Density and formation energy of crystals of space group P6_3/mmc that contain zinc

The density and formation energy given here for 11 crystals of space group P6_3/mmc that contain zinc are results of SevenNet-0 calculations carried out with SevenNet. The mean atomic mass is not a calculated result but follows from the formula.

\begin{tabular}{lrrr}
\hline
crystal & mean atomic mass (u) & density (g/cm³) & formation energy (eV/atom) \\
\hline
ScZn3 & 60 & 6.0 & -0.314 \\
Zn3Pt2 & 117 & 11.1 & -0.334 \\
Zn3Cu & 65 & 7.8 & -0.080 \\
Sc2Zn2O5 & 33 & 4.4 & -2.555 \\
Zn4AlInO7 & 40 & 5.5 & -1.796 \\
Zn2In2O5 & 49 & 6.0 & -1.477 \\
MgZn2 & 52 & 5.1 & -0.130 \\
YZn2 & 73 & 6.3 & -0.363 \\
Zn2Al2O5 & 29 & 4.6 & -2.262 \\
Zn2Ga2O5 & 39 & 5.7 & -1.662 \\
ZrZn3 & 72 & 7.2 & -0.268 \\
\hline
\end{tabular}

- The formation energy ranges from −2.555 eV/atom for Sc2Zn2O5 to −0.080 eV/atom for Zn3Cu.
- The formation energy mostly increases along with the mean atomic mass.
- This does not hold for YZn2 and MgZn2. The mean atomic mass of YZn2 is higher, 73 u against 52 u, while its formation energy is lower, −0.363 eV/atom against −0.130 eV/atom.